Below are the volume per atom and density of 7 crystals that contain hafnium. The calculations used MS2 as implemented in GPAW.

```
crystal             volume per atom (Å³)  density (g/cm³)
HfGe (zinc blende)                  27.4            7.599
BaHfN2 (P4/nmm)                     17.8            8.004
HfO2 (I4_1/amd)                     14.0            8.327
HfGeO4 (P-4m2)                      10.5            8.336
HfC (rock salt)                     12.4           12.802
HfTa4NbC4 (C2/m)                    12.9           13.476
Hf3CN2 (P-3m1)                      11.8           13.529
```

There is a tendency for the volume per atom to be smaller when the density is higher. HfTa4NbC4 and HfGeO4 run counter to this tendency. The density of HfTa4NbC4 (13.476 g/cm³) exceeds that of HfGeO4 (8.336 g/cm³), whereas the volume per atom of HfTa4NbC4 (12.9 Å³) is larger than that of HfGeO4 (10.5 Å³). The higher density of HfTa4NbC4 compared with HfGeO4 comes from its heavier atoms. The mean atomic mass is 104 u for HfTa4NbC4 and 53 u for HfGeO4, and this outweighs the larger volume per atom of HfTa4NbC4. The volume per atom ranges from 10.5 Å³ for HfGeO4 to 27.4 Å³ for HfGe. Averaged over the 3 crystals that contain carbon, the volume per atom is 12.4 Å³. For the rest it is 17.4 Å³.